Below are the calculated maximum gap near the Fermi level and maximum atomic spin moment of 9 point defects in crystals that contain hafnium. The calculations used HSE06 as implemented in VASP. Before these calculations, all structures were relaxed with r2SCAN.

| crystal | crystal structure | defect | max. gap near the Fermi level (eV) | max. spin moment of an atom (μB) |
|---|---|---|---|---|
| ZrHfO4 | I-4m2 | Zr vacancy, cell of 29 atoms | 3.052 | 0.65 |
| HfW2O8 | P-3m1 | Ta-doped, cell of 33 atoms | 3.708 | 0.69 |
| HfSn3O8 | Cmmm | Sn vacancy (site 1 of 2), cell of 23 atoms | 1.233 | 0.91 |
| Mg4HfTiO8 | C2/m | Ti-on-Mg antisite (4-fold site), cell of 28 atoms | 2.713 | 0.86 |
| ZrHf2GeO8 | I-42m | F interstitial, cell of 25 atoms | 4.847 | 0.25 |
| HfO2 | P4_2/mnm | Hf vacancy, cell of 23 atoms | 3.984 | 0.78 |
| ZrHfGe2O8 | P422 | Y-doped, cell of 48 atoms | 5.182 | 0.05 |
| ZrHf3O8 | P-42m | In-doped, cell of 48 atoms | 5.782 | 0.04 |
| ThHf2O6 | P-31m | Hf interstitial, cell of 28 atoms | 4.208 | 0.74 |

There is a general tendency for a larger maximum atomic spin moment to go with a smaller maximum gap near the Fermi level. The comparison of the Hf vacancy in HfO2 with the Zr vacancy in ZrHfO4 runs against the tendency: the maximum atomic spin moment of the Hf vacancy in HfO2 is larger (0.78 μB against 0.65 μB), whereas its maximum gap near the Fermi level is larger (3.984 eV against 3.052 eV). In maximum atomic spin moment, the table spans from In-doped ZrHf3O8, at 0.04 μB, up to the Sn vacancy in HfSn3O8, at 0.91 μB. Separating the table into crystals that contain zirconium and those that do not gives mean maximum atomic spin moments of 0.25 μB for the 4 in the first group and 0.80 μB for the rest.